Below are vdW-DF-cx values of ionisation energy, electron affinity and minimum direct gap for 8 films that contain nitrogen, all calculated with SIESTA 5.4.2. The structures had been relaxed with r2SCAN before these calculations.

```
crystal         crystal structure   film  ionisation energy (eV)  electron affinity (eV)  minimum direct gap (eV)
AlN(10-10)               wurtzite  8.1 Å                    5.66                   3.052                     2.66
ScAl3N4(11-20)               P3m1  8.0 Å                    4.86                   2.318                     2.54
GaBN2(11-20)                 P3m1  4.3 Å                    5.18                   3.721                     1.55
B3P2N(100)                   Imm2  7.5 Å                    5.66                   4.764                     1.20
Sc4AlGaN6(010)               C2/m  9.2 Å                    3.22                   2.077                     1.19
Al3InN4(010)                   Cm  4.8 Å                    5.19                   4.070                     1.12
GeSn2N4(010)               P2_1/m  6.6 Å                    5.72                   5.294                     0.42
Sc4AlN5(010)                 Immm  8.9 Å                    3.59                   3.240                     0.35
```

Crystals with a larger electron affinity tend to have a higher ionisation energy as well. GaBN2(11-20) runs against this trend: its electron affinity is larger than that of AlN(10-10) (3.721 eV against 3.052 eV), yet its ionisation energy is lower (5.18 eV against 5.66 eV). Averaged over the 5 crystals that contain aluminium, the electron affinity is 2.951 eV, against 4.593 eV for the rest.